I ran r2SCAN calculations in VASP 6.6.1 for 13 crystals that contain nitrogen, and the table gives the formation energy, density of states near the Fermi level and volume per atom that came out of them. I did not calculate the mean atomic mass. It comes directly from the chemical formula.

| crystal | structure | mean atomic mass (u) | formation energy (eV/atom) | DOS within 0.2 eV of the Fermi level (states/eV per atom) | volume per atom (Å³) |
|---|---|---|---|---|---|
| Ru2Mo2CN3 | P3m1 | 56 | 0.17 | 0.79 | 10.412 |
| Ti2VCN2 | I4mm | 31 | -1.43 | 0.45 | 9.418 |
| Nb2VCN2 | I4mm | 46 | -1.03 | 0.45 | 10.508 |
| ZrTi2Nb2N5 | R3m | 44 | -1.63 | 0.43 | 10.516 |
| Zr2Ti3N5 | I4/mmm | 40 | -1.91 | 0.42 | 10.694 |
| ZrTi2Ta2N5 | R3m | 62 | -1.57 | 0.41 | 10.497 |
| Ti5CN4 | R-3m | 31 | -1.80 | 0.39 | 9.653 |
| Pt2IN | P-4m2 | 133 | 0.61 | 0.37 | 18.860 |
| HfN | rock salt | 96 | -1.99 | 0.30 | 11.478 |
| Mg3GaN | Pm-3m | 31 | -0.48 | 0.28 | 15.366 |
| AlIn2SbN2 | I-4m2 | 68 | -0.36 | 0.27 | 18.405 |
| Hf2TiCN2 | I4/mmm | 74 | -1.75 | 0.26 | 11.209 |
| Al3B2As2N3 | R3m | 29 | -0.52 | 0.13 | 12.649 |

On the whole, the density of states near the Fermi level is lower where the volume per atom is larger, though not in every case. Pt2IN and Hf2TiCN2 go against this: with 18.860 Å³ against 11.209 Å³, Pt2IN has the larger volume per atom, while its density of states near the Fermi level (0.37 states/eV per atom) is higher than that of Hf2TiCN2 (0.26 states/eV per atom).